Mean nearest-neighbour distance and minimum direct gap of crystals that contain carbon

Mean nearest-neighbour distance and minimum direct gap of 7 crystals that contain carbon, from LDA calculations in Quantum ESPRESSO 7.5.

```
crystal         mean nearest-neighbour distance (Å)  minimum direct gap (eV)
Mg3TeC (Pm-3m)                                 2.39                    0.662
Si11C (C2)                                     2.15                    0.240
Sn2CO2 (I-4m2)                                 2.02                    0.263
HfSi5C6 (P3m1)                                 1.90                    1.132
TiSi5C6 (P3m1)                                 1.89                    1.331
GeSiC2 (P-6m2)                                 1.81                    1.584
MgC2 (C2/m)                                    1.56                    3.431
```

Minimum direct gap tends to fall as mean nearest-neighbour distance rises in this table. Mg3TeC and Si11C go against this. Mg3TeC has the larger mean nearest-neighbour distance (2.39 Å against 2.15 Å) but a larger minimum direct gap (0.662 eV against 0.240 eV). Mean nearest-neighbour distance ranges from 1.56 Å for MgC2 to 2.39 Å for Mg3TeC.